Fermi velocity, volume per atom and density of states near the Fermi level for crystals of three elements

For 10 crystals of three elements, the table reports Fermi velocity, volume per atom and density of states near the Fermi level. All entries come from vdW-DF-cx calculations run in Quantum ESPRESSO.

| crystal | structure | mean Fermi velocity (×10⁵ m/s) | volume per atom (Å³) | DOS within 0.2 eV of the Fermi level (states/eV per atom) |
|---|---|---|---|---|
| TaWN2 | P3m1 | 2.671 | 12.27 | 0.8 |
| AlWN2 | P3m1 | 2.424 | 11.09 | 0.7 |
| WMoN2 | P3m1 | 3.702 | 11.59 | 0.7 |
| RuWN2 | P3m1 | 3.748 | 11.22 | 0.6 |
| ZrTiN2 | P4/mmm | 7.415 | 10.79 | 0.4 |
| InCd2Ag | F-43m | 12.788 | 20.88 | 0.4 |
| Li2InAg | F-43m | 10.286 | 17.37 | 0.3 |
| LiCdAg2 | Heusler | 12.108 | 17.06 | 0.3 |
| CdAg2Au | Heusler | 13.645 | 17.51 | 0.3 |
| MgCdAg2 | Heusler | 13.792 | 17.98 | 0.3 |

Values of volume per atom range from 10.79 Å³ for ZrTiN2 up to 20.88 Å³ for InCd2Ag. Sorting by volume per atom shows a tendency: the larger the volume per atom, the higher the Fermi velocity, with some departures. For TaWN2 (volume per atom 12.27 Å³, Fermi velocity 2.671 ×10⁵ m/s) and ZrTiN2 (volume per atom 10.79 Å³, Fermi velocity 7.415 ×10⁵ m/s), the tendency fails: the larger volume per atom belongs to TaWN2, yet its Fermi velocity is lower.